Take 7 crystals of space group R3m. Their density and mean nearest-neighbour distance were worked out with MACE-MPA-0 in MACE 0.3.16, and that is what the table shows. The mean atomic mass column is different from the others, since it comes straight from the formula rather than from any calculation.

| crystal | density (g/cm³) | mean nearest-neighbour distance (Å) | mean atomic mass (u) |
|---|---|---|---|
| AlIn3SbAs3 | 5.047 | 2.5987 | 90 |
| HfTiSiC | 7.698 | 2.3207 | 67 |
| ZrTa3AlC5 | 10.588 | 2.2276 | 72 |
| FeAuSe2 | 7.123 | 2.4127 | 103 |
| CdHgTeS | 6.154 | 2.6651 | 118 |
| ZrRuPb2O6 | 8.402 | 2.1418 | 70 |
| Si3Pb | 4.829 | 2.4489 | 73 |

If you run down the column, CdHgTeS has the largest mean nearest-neighbour distance at 2.6651 Å, and ZrRuPb2O6 has the smallest at 2.1418 Å. Looking across the table, a larger mean nearest-neighbour distance tends to come with a lower density. An exception is CdHgTeS: its mean nearest-neighbour distance is larger than that of Si3Pb (2.6651 Å against 2.4489 Å), yet its density is higher (6.154 g/cm³ against 4.829 g/cm³).